## Computed density of states near the Fermi level, mean nearest-neighbour distance and work function of sheets that contain molybdenum

The density of states near the Fermi level, mean nearest-neighbour distance and work function given here for 8 sheets that contain molybdenum were obtained by calculation, using r2SCAN as implemented in the unnamed plane-wave code.

\begin{tabular}{lrrr}
\hline
crystal & DOS within 0.2 eV of the Fermi level (states/eV per atom) & mean nearest-neighbour distance (Å) & work function (eV) \\
\hline
TaMo3S8 & 0.2 & 2.412 & 6.0 \\
Ta2W2MoS10 & 0.3 & 2.418 & 5.9 \\
TaMo3Se8 & 0.4 & 2.538 & 5.5 \\
MoSnS4 & 0.4 & 2.445 & 5.9 \\
TaWMo2Se8 & 0.4 & 2.542 & 5.5 \\
TiTaMo2Se8 & 0.4 & 2.545 & 5.6 \\
ZrTaMo2Se8 & 0.5 & 2.569 & 5.7 \\
PtMoS4 & 0.8 & 2.400 & 5.4 \\
\hline
\end{tabular}

The density of states near the Fermi level and the work function tend to run in opposite directions here: a higher density of states near the Fermi level usually comes with a smaller work function. ZrTaMo2Se8 and TaMo3Se8 go against this tendency. The density of states near the Fermi level of ZrTaMo2Se8 (0.5 states/eV per atom) is higher than that of TaMo3Se8 (0.4 states/eV per atom), yet its work function (5.7 eV) is larger than the work function of TaMo3Se8 (5.5 eV).